Calculated Poisson's ratio and volume per atom of crystals that contain oxygen

Below are the Poisson's ratio and volume per atom of 11 crystals that contain oxygen. All values come from calculations with optB88-vdW in SIESTA 5.4.2.

| crystal | Poisson's ratio | volume per atom (Å³) |
|---|---|---|
| GeO2 (P4_2/mnm) | 0.2667 | 9.94 |
| AlClO (Pmmn) | 0.2099 | 15.15 |
| IrO2 (Pa-3) | 0.2972 | 9.90 |
| CdO (P4_2/mnm) | 0.4434 | 17.48 |
| Sc2AsPO8 (I-4m2) | 0.3001 | 11.29 |
| ZrO2 (P4_2/nmc) | 0.3446 | 11.50 |
| Mg4SiPbO8 (F-43m) | 0.2858 | 11.20 |
| HfO2 (P4_2/nmc) | 0.3973 | 11.28 |
| Mg3ZnO4 (Pm-3m) | 0.2075 | 9.76 |
| Ba2TiPbO6 (Fm-3m) | 0.2367 | 14.69 |
| Ba2ZrPbO6 (Fm-3m) | 0.2506 | 15.75 |

For these crystals, knowing the volume per atom says little about the Poisson's ratio.